This table gives calculated values of mean nearest-neighbour distance, band gap and effective hole mass for 11 crystals that contain magnesium. The calculations were done with TPSS in VASP.

| crystal | structure | mean nearest-neighbour distance (Å) | band gap (eV) | hole mass (mₑ) |
|---|---|---|---|---|
| MgCdSnO3 | Pmm2 | 2.03 | 0.790 | 1.5 |
| CaMg2Bi2 | P-3m1 | 3.01 | 0.617 | 0.1 |
| MgCd2Se2S | P3m1 | 2.75 | 0.436 | 0.5 |
| BaMg2Bi2 | P-3m1 | 3.10 | 0.664 | 0.1 |
| Mg3Te2Se | Imm2 | 2.67 | 2.333 | 0.8 |
| MgCdTeS | R3m | 2.62 | 0.958 | 0.3 |
| Mg3CdSe2S2 | Pm | 2.52 | 2.200 | 0.7 |
| MgTiO3 | R3c | 1.91 | 3.413 | 1.8 |
| MgHgTeSe | R3m | 2.72 | 0.373 | 0.1 |
| MgZnCd8Se10 | Pm | 2.63 | 0.864 | 0.2 |
| Mg3CdSe4 | Cm | 2.60 | 2.139 | 0.5 |

There is a tendency here: the larger the mean nearest-neighbour distance, the smaller the effective hole mass. It does not hold for every pair. Compare MgCd2Se2S with MgZnCd8Se10. Although MgCd2Se2S has the larger mean nearest-neighbour distance of the two (2.75 Å and 2.63 Å), its effective hole mass of 0.5 mₑ is larger than the 0.2 mₑ of MgZnCd8Se10. The largest mean nearest-neighbour distance in this table is that of BaMg2Bi2, 3.10 Å, while the smallest is that of MgTiO3, 1.91 Å.